Below are the longitudinal speed of sound and elastic constant C44 of 19 crystals with the rock-salt structure. These were computed, not measured. We used PET-MAD-S 1.6 as run in UPET 0.3.1.

```
crystal,longitudinal speed of sound (km/s),C44 (GPa)
TiC,9.994,169.98
InN,6.220,134.19
ScC,8.386,56.71
GaSe,4.046,26.80
InS,3.982,20.10
YAs,5.138,40.09
GaS,5.160,36.80
LaO,5.114,49.06
SnSb,3.807,22.48
ZrC,8.010,140.71
GaTe,3.804,26.49
LiF,7.226,61.70
MgO,9.785,157.78
LiI,3.152,16.73
BaO,4.629,39.72
InSe,3.567,19.45
HfN,5.432,87.94
NaBr,3.538,10.94
InTe,3.010,10.66
```

The elastic constant C44 ranged from 10.66 GPa for InTe to 169.98 GPa for TiC. We saw a tendency in the table. Where the longitudinal speed of sound was higher, the elastic constant C44 was mostly higher too.

ScC went against this. Its longitudinal speed of sound was higher than that of InN (8.386 km/s against 6.220 km/s). Yet its elastic constant C44 was lower: 56.71 GPa against 134.19 GPa. Likewise, InS did not follow the pattern when set against GaTe. Its longitudinal speed of sound was higher: 3.982 km/s compared with 3.804 km/s. Its elastic constant C44 was nevertheless lower: 20.10 GPa compared with 26.49 GPa. The 3 crystals that contain carbon had a mean elastic constant C44 of 122.47 GPa. The others averaged 47.56 GPa. In InS 20.10 GPa, InSe 19.45 GPa, InTe 10.66 GPa, one element moved down its group. The elastic constant C44 fell without a break.